## Calculated transverse speed of sound, Young's modulus and volume per atom of crystals of space group Cm

The following table reports the transverse speed of sound, Young's modulus and volume per atom of 17 crystals of space group Cm. All values were computed at the PET-OMat-S level with UPET.

```
crystal      transverse speed of sound (km/s)  Young's modulus (GPa)  volume per atom (Å³)
Zr2Ti3MoN6                              4.366                  323.7                 10.60
Si2Ge2PbC                               2.380                   83.1                 20.60
Mg6Te4SeS                               2.731                   80.8                 24.20
AlB3Bi2As2                              2.625                  113.8                 19.74
Si4PbC5                                 5.283                  349.3                 11.79
Al5Ni2Cu2Ir                             3.153                  176.0                 13.84
Si6GeSn2C3                              3.381                  117.8                 17.63
CrPdPt3                                 2.195                  203.1                 14.99
TiReSnTe6                               1.373                   30.2                 32.09
CdSnPbSe3                               1.588                   44.4                 27.35
AlCuAg2                                 1.976                   86.9                 15.53
Ga3Sn                                   1.766                   48.2                 23.09
ZnCdCo2O4                               2.263                   79.0                 13.41
YSc4InN6                                4.756                  291.7                 12.33
Zn2Hg3Se2S3                             1.768                   53.5                 25.40
YSc2InN4                                4.231                  254.4                 12.72
Al3Cu3Ru4                               2.638                  158.3                 13.29
```

The volume per atom ranges from 10.60 Å³ for Zr2Ti3MoN6 to 32.09 Å³ for TiReSnTe6. The data indicate an inverse tendency: where the volume per atom is larger, the Young's modulus is mostly lower. One departure from the trend involves AlB3Bi2As2 and ZnCdCo2O4: AlB3Bi2As2 has the larger volume per atom of the two (19.74 Å³ versus 13.41 Å³) but the higher Young's modulus (113.8 GPa versus 79.0 GPa). A further exception is found for CrPdPt3 and Al3Cu3Ru4. Although CrPdPt3 has the larger volume per atom (14.99 Å³ against 13.29 Å³), its Young's modulus is higher than that of Al3Cu3Ru4 (203.1 GPa against 158.3 GPa). Separating the 3 crystals that contain selenium from the others gives mean values of the volume per atom of 25.65 Å³ and 16.55 Å³, respectively.